### Minimum optical phonon frequency, elastic constant C11, elastic constant C44 and Young's modulus for a set of crystals of three elements

Here we list minimum optical phonon frequency, elastic constant C11, elastic constant C44 and Young's modulus for 8 crystals of three elements. The calculations used MACE-MPA-0 and were run in MACE.

```
crystal,min. optical phonon at Γ (cm⁻¹),C11 (GPa),C44 (GPa),Young's modulus (GPa)
NbRu3O8 (R-3),-158,391.9,113.73,225.29
AlCo6Cu (P4/mmm),129,217.6,108.90,183.41
VCr3Si4 (R3),139,276.4,96.79,232.57
HfCoBi (half-Heusler),138,246.3,57.67,170.71
Sc6VTe2 (P-62m),77,89.0,43.64,72.51
BaRu2Bi2 (I4/mmm),58,105.8,33.73,78.78
Ni6Pb2B (P-62m),52,115.1,23.61,23.45
Ba3GeSe4 (Pm-3m),-163,96.2,15.03,57.42
```

Among these crystals, the Young's modulus of VCr3Si4 is highest, at 232.57 GPa. The Young's modulus of Ni6Pb2B is lowest, at 23.45 GPa. Sorting by elastic constant C44 roughly sorts by Young's modulus too. Crystals with a higher elastic constant C44 mostly have a higher Young's modulus. The trend does not hold for NbRu3O8 and VCr3Si4. Elastic constant C44: 113.73 GPa for NbRu3O8, 96.79 GPa for VCr3Si4. Young's modulus: 225.29 GPa for NbRu3O8, 232.57 GPa for VCr3Si4. So NbRu3O8 has the higher elastic constant C44, but its Young's modulus is lower.

A negative phonon frequency in this table is an imaginary frequency. It shows that the structure, as given, is not stable.